**Calculated density of states near the Fermi level, Fermi velocity and net spin moment per atom for crystals that contain platinum**

The table below lists density of states near the Fermi level, Fermi velocity and net spin moment per atom for 11 crystals that contain platinum, calculated with LDA in VASP 6.6.1. Geometries come from an earlier relaxation with PBEsol.

| crystal | DOS within 0.2 eV of the Fermi level (states/eV per atom) | mean Fermi velocity (×10⁵ m/s) | net moment per atom (μB) |
|---|---|---|---|
| Fe2PdPt (Pmmm) | 0.69 | 4.1 | 1.578 |
| CoPt (WC type) | 1.03 | 3.6 | 1.067 |
| AlCoPt (I4mm) | 0.98 | 3.1 | 0.000 |
| FeCoNiPt (P2/m) | 0.98 | 3.1 | 1.320 |
| LiTiFePt (F-43m) | 0.99 | 2.9 | 0.015 |
| CoPt2Rh (C2/m) | 1.56 | 2.9 | 0.640 |
| CoNiPt2 (Cmmm) | 1.38 | 2.9 | 0.789 |
| Fe2NiPt (Pmm2) | 0.99 | 2.7 | 1.486 |
| Fe3Pt (Cu3Au type) | 1.42 | 2.6 | 1.929 |
| FeNi2Pt (Pmmm) | 1.20 | 2.5 | 1.039 |
| AlCoNiPt (Pmmm) | 1.11 | 2.3 | 0.386 |

At the top of the net spin moment per atom range is Fe3Pt with 1.929 μB. At the bottom is AlCoPt with 0.000 μB. No clear link between net spin moment per atom and Fermi velocity appears in these data. Of the crystals, 6 contain iron. Their net spin moment per atom averages 1.228 μB, against 0.576 μB for the remainder.